### Fermi velocity and mean nearest-neighbour distance of crystals of space group R-3m

Below are Fermi velocity and mean nearest-neighbour distance of 10 crystals of space group R-3m. None of the values is measured. They were computed in VASP 6.6.1 with PBEsol. Mean atomic mass comes from the chemical formula, not from the calculations.

```
crystal  mean Fermi velocity (×10⁵ m/s)  mean atomic mass (u)  mean nearest-neighbour distance (Å)
MgHgSe2                           3.538                  95.7                               2.7732
MnMo                              3.670                  75.4                               2.6242
BeSnSe2                           5.440                  71.4                               2.6160
NbAgP2                            3.529                  65.7                               2.5887
NbAuP2                            3.682                  88.0                               2.5872
ZnNi                              4.347                  62.0                               2.4955
Fe3Co                             3.812                  56.6                               2.4230
CrAuS2                            2.998                  78.3                               2.3056
TiMoC2                            5.401                  42.0                               2.1470
NbAlO2                            2.998                  38.0                               2.0852
```

The mean nearest-neighbour distance and the mean atomic mass tend to rise together. Crystals with a larger mean nearest-neighbour distance mostly have a higher mean atomic mass. Not every pair fits. For NbAgP2, the mean nearest-neighbour distance is 2.5887 Å, larger than the 2.3056 Å of CrAuS2. Its mean atomic mass of 65.7 u is lower than the 78.3 u of CrAuS2. MgHgSe2 has the largest mean nearest-neighbour distance in the table: 2.7732 Å. NbAlO2 has the smallest: 2.0852 Å.